# The mean nearest-neighbour distance and density of states near the Fermi level of films with (110) faces

The table below lists the mean nearest-neighbour distance and density of states near the Fermi level of 9 films with (110) faces. All values were calculated with r2SCAN in VASP 6.6.1.

| crystal | crystal structure | film | mean nearest-neighbour distance (Å) | DOS within 0.2 eV of the Fermi level (states/eV per atom) |
|---|---|---|---|---|
| NaBi(110) | P4/mmm | 4.8 Å | 3.2099 | 0.25 |
| YHg(110) | CsCl type | 7.8 Å | 3.1796 | 0.91 |
| Li(110) | – | 10 Å, Li at the surface | 2.9282 | 0.47 |
| Li2CdGe(110) | Heusler | 4.5 Å | 2.7885 | 0.28 |
| Ta3Ru(110) | P4/mmm | 4.5 Å | 2.5956 | 1.05 |
| TiTaSi2Ge2(110) | F222 | 4.2 Å | 2.5605 | 0.36 |
| VWSi4(110) | C2/m | 11.7 Å | 2.5202 | 0.45 |
| Al2CuIr(110) | Cmme | 6.4 Å | 2.5107 | 0.46 |
| Nb2VCN2(110) | I4/mmm | 4.3 Å | 2.1007 | 0.54 |

For these crystals, the density of states near the Fermi level does not follow the mean nearest-neighbour distance in any clear way. A similar mean nearest-neighbour distance does not mean a similar density of states near the Fermi level here. The mean nearest-neighbour distance is 2.5956 Å for Ta3Ru(110) and 2.5605 Å for TiTaSi2Ge2(110), while the density of states near the Fermi level is 1.05 states/eV per atom and 0.36 states/eV per atom. The highest density of states near the Fermi level in the table belongs to Ta3Ru(110) (1.05 states/eV per atom), and the lowest to NaBi(110) (0.25 states/eV per atom).